## Crystals of two elements: elastic constant C44, transverse speed of sound and elastic constant C12

What follows is a table of 12 crystals of two elements together with their elastic constant C44, transverse speed of sound and elastic constant C12. The values are not measured but calculated, using PET-OMat-S as implemented in UPET. Unlike the other columns, the mean atomic mass requires no calculation of this kind, since it is fixed by the formula alone.

```json
[
  {"crystal": "WGe", "structure": "WC type", "C44 (GPa)": 163.9, "transverse speed of sound (km/s)": 2.4, "C12 (GPa)": 162, "mean atomic mass (u)": 128.2},
  {"crystal": "RuO2", "structure": "Pa-3", "C44 (GPa)": 145.1, "transverse speed of sound (km/s)": 4.3, "C12 (GPa)": 176, "mean atomic mass (u)": 44.4},
  {"crystal": "CaO", "structure": "rock salt", "C44 (GPa)": 72.2, "transverse speed of sound (km/s)": 4.7, "C12 (GPa)": 60, "mean atomic mass (u)": 28.0},
  {"crystal": "MnGa2", "structure": "P4/mmm", "C44 (GPa)": 62.1, "transverse speed of sound (km/s)": 3.2, "C12 (GPa)": -5, "mean atomic mass (u)": 64.8},
  {"crystal": "Al5Ni2", "structure": "R-3m", "C44 (GPa)": 49.3, "transverse speed of sound (km/s)": 3.3, "C12 (GPa)": 90, "mean atomic mass (u)": 36.0},
  {"crystal": "NiCu4", "structure": "R-3m", "C44 (GPa)": 49.1, "transverse speed of sound (km/s)": 2.6, "C12 (GPa)": 112, "mean atomic mass (u)": 62.6},
  {"crystal": "SiGe4", "structure": "R-3m", "C44 (GPa)": 41.5, "transverse speed of sound (km/s)": 3.2, "C12 (GPa)": 31, "mean atomic mass (u)": 63.7},
  {"crystal": "Ge3C", "structure": "P-3m1", "C44 (GPa)": 41.1, "transverse speed of sound (km/s)": 2.9, "C12 (GPa)": 24, "mean atomic mass (u)": 57.5},
  {"crystal": "ZnCo", "structure": "P6/mmm", "C44 (GPa)": 34.9, "transverse speed of sound (km/s)": 2.7, "C12 (GPa)": 101, "mean atomic mass (u)": 62.2},
  {"crystal": "La5Sn3", "structure": "P6_3/mcm", "C44 (GPa)": 23.4, "transverse speed of sound (km/s)": 1.9, "C12 (GPa)": 33, "mean atomic mass (u)": 131.3},
  {"crystal": "YSn3", "structure": "Cu3Au type", "C44 (GPa)": 20.7, "transverse speed of sound (km/s)": 1.5, "C12 (GPa)": 49, "mean atomic mass (u)": 111.3},
  {"crystal": "CdS", "structure": "wurtzite", "C44 (GPa)": 15.6, "transverse speed of sound (km/s)": 2.0, "C12 (GPa)": 44, "mean atomic mass (u)": 72.2}
]
```

Of the crystals listed, WGe has the highest elastic constant C44, 163.9 GPa, and CdS the lowest, at 15.6 GPa. The transverse speed of sound broadly follows the elastic constant C44, so that crystals whose elastic constant C44 is higher tend to have a transverse speed of sound that is higher too. A departure from this tendency is seen for WGe and SiGe4. Of the two, WGe has the higher elastic constant C44, 163.9 GPa compared with 41.5 GPa, whereas its transverse speed of sound, 2.4 km/s, is lower than the 3.2 km/s of SiGe4.